## Crystals that contain samarium compared by density of states near the Fermi level and maximum atomic spin moment

The table below lists the density of states near the Fermi level and maximum atomic spin moment of 7 crystals that contain samarium, calculated with PBEsol in FLEUR.

\begin{tabular}{lrr}
\hline
crystal & DOS within 0.2 eV of the Fermi level (states/eV per atom) & max. spin moment of an atom (μB) \\
\hline
LaSm (P4/mmm) & 4.56 & 5.74 \\
SmCd (CsCl type) & 4.39 & 5.68 \\
SmPTe (P4/nmm) & 3.48 & 5.36 \\
SmSbTe (P4/nmm) & 3.15 & 5.47 \\
SmRu3Si2 (P6/mmm) & 2.16 & 5.41 \\
SmCo2Ge2 (I4/mmm) & 2.07 & 5.47 \\
Sm2CuO4 (I4/mmm) & 1.65 & 5.03 \\
\hline
\end{tabular}

In general, where the maximum atomic spin moment is larger, the density of states near the Fermi level is higher too, with some exceptions. SmCo2Ge2 and SmPTe go against this: SmCo2Ge2 has a maximum atomic spin moment of 5.47 μB and SmPTe one of 5.36 μB, but the density of states near the Fermi level is 2.07 states/eV per atom for SmCo2Ge2 and 3.48 states/eV per atom for SmPTe, so that of SmCo2Ge2 is lower. Looking at the maximum atomic spin moment, Sm2CuO4 is at the low end of the table with 5.03 μB and LaSm at the high end with 5.74 μB.